For 6 crystals of space group Pbcn, I computed the band gaps with the unnamed code at the r2SCAN level, and the results are collected in the following table. The mean atomic mass is fixed by the formula of each crystal and is therefore not a calculated result.

```
crystal  mean atomic mass (u)  band gap (eV)
Si3Ru2                   57.3            0.7
In2O3                    55.5            1.6
Rh2O3                    50.8            1.0
SnO2                     50.2            2.1
ZnF2                     34.5            4.4
Al2O3                    20.4            6.6
```

A larger band gap usually goes with a lower mean atomic mass in this table. Compared with Rh2O3, In2O3 has a larger band gap, 1.6 eV against 1.0 eV. Its mean atomic mass, however, is higher: 55.5 u for In2O3 and 50.8 u for Rh2O3. The band gap ranges from 0.7 eV for Si3Ru2 to 6.6 eV for Al2O3.